**Table of maximum gap near the Fermi level and maximum atomic spin moment for point defects in crystals that contain hafnium**

Using GPAW and PBEsol, we calculated the maximum gap near the Fermi level and maximum atomic spin moment of 9 point defects in crystals that contain hafnium, and the table that follows lists them for each crystal. Before these calculations, all structures were relaxed with a different method, PBE.

```
crystal    crystal structure                                      defect  max. gap near the Fermi level (eV)  max. spin moment of an atom (μB)
HfZn2SnO6                 R3                                      25% Ag                                1.60                             0.360
Hf2TiGeO8                 Cm  Hf vacancy (site 1 of 2), cell of 35 atoms                                2.23                             0.399
Zr3HfO8                I-42m            F interstitial, cell of 25 atoms                                2.53                             0.314
ZrHfO4                 I-4m2                  Bi-doped, cell of 30 atoms                                2.43                             0.174
Ba2ZrHfO6             P4/mmm                   P-doped, cell of 30 atoms                                1.73                             0.251
Li2HfWO6                  R3                  Pt-doped, cell of 40 atoms                                0.58                             0.722
HfGeO4                I4_1/a                                      25% Al                                4.01                             0.074
Ba2HfTiO6               Amm2                                     8.33% N                                1.81                             0.265
HfO2                  P2_1/c                                     12.5% N                                2.81                             0.240
```

The maximum gap near the Fermi level ranges from 0.58 eV for Pt-doped Li2HfWO6 up to 4.01 eV for HfGeO4 with 25% Al. Crystals with a larger maximum gap near the Fermi level tend to have a smaller maximum atomic spin moment. Not every pair follows the trend. Compare the Hf vacancy in Hf2TiGeO8 and P-doped Ba2ZrHfO6: the maximum gap near the Fermi level is 2.23 eV for the Hf vacancy in Hf2TiGeO8 and 1.73 eV for P-doped Ba2ZrHfO6, while the maximum atomic spin moment is 0.399 μB and 0.251 μB, so here the maximum atomic spin moment is larger for the crystal whose maximum gap near the Fermi level is larger.